## Table: density of states near the Fermi level and work function of sheets that contain molybdenum

This table gives calculated values of the density of states near the Fermi level and work function for 9 sheets that contain molybdenum. All calculations were carried out with LDA in GPAW 26.7.0. The crystal structures had been relaxed with PBE before these calculations were carried out.

| crystal | DOS within 0.2 eV of the Fermi level (states/eV per atom) | work function (eV) |
|---|---|---|
| NbMoS4 | 0.483 | 6.3 |
| TaMoS4 | 0.445 | 6.2 |
| Nb2MoSnS8 | 0.411 | 6.2 |
| Nb2ReMoS8 | 0.312 | 6.1 |
| TaNbMo2Se8 | 0.619 | 5.7 |
| ZrHfMoSe6 | 0.548 | 5.5 |
| ReMoS4 | 0.555 | 4.7 |
| ReMoTe4 | 0.365 | 4.7 |
| ReMoSe4 | 0.482 | 4.6 |

For this set of crystals, the work function neither rises nor falls consistently with the density of states near the Fermi level. Averaged over the 3 crystals that contain selenium, the density of states near the Fermi level is 0.550 states/eV per atom. The remaining crystals average 0.428 states/eV per atom. At the top of the range for density of states near the Fermi level is TaNbMo2Se8, with 0.619 states/eV per atom. At the bottom is Nb2ReMoS8, with 0.312 states/eV per atom. NbMoS4 and ReMoSe4 have nearly the same density of states near the Fermi level (0.483 states/eV per atom and 0.482 states/eV per atom), but clearly different values of work function: 6.3 eV and 4.6 eV.